The following table contains calculated values of band gaps for 9 crystals of space group Imm2 that contain nitrogen. The calculations were carried out in CP2K with LDA. The structures were not relaxed in these calculations. They had already been relaxed with r2SCAN. The column of mean atomic mass was not produced by the calculations. It is simply worked out from the formula.

```
crystal       mean atomic mass (u)  band gap (eV)
In5AsP3N                     75.60           0.00
Ti2Mo2CN                     52.28           0.00
Ti2VMoN2                     45.11           0.00
Ti3MoN2                      44.59           0.00
Y2Sc2Ga2InN7                 44.29           1.00
YScGaN3                      40.93           0.80
Al2Ga2InN5                   37.83           1.54
Al2Ga3N5                     33.32           2.47
GaB2N3                       22.23           2.93
```

- The 5 crystals that contain gallium have a mean band gap of 1.75 eV. For the others, a mean of 0.00 eV is found.
- In general, the mean atomic mass tends to be lower where the band gap is larger. This is a tendency, not a strict rule.
- An exception to this tendency is formed by Y2Sc2Ga2InN7 and YScGaN3. The band gap of Y2Sc2Ga2InN7 is larger (1.00 eV against 0.80 eV), yet its mean atomic mass (44.29 u) is higher than that of YScGaN3 (40.93 u).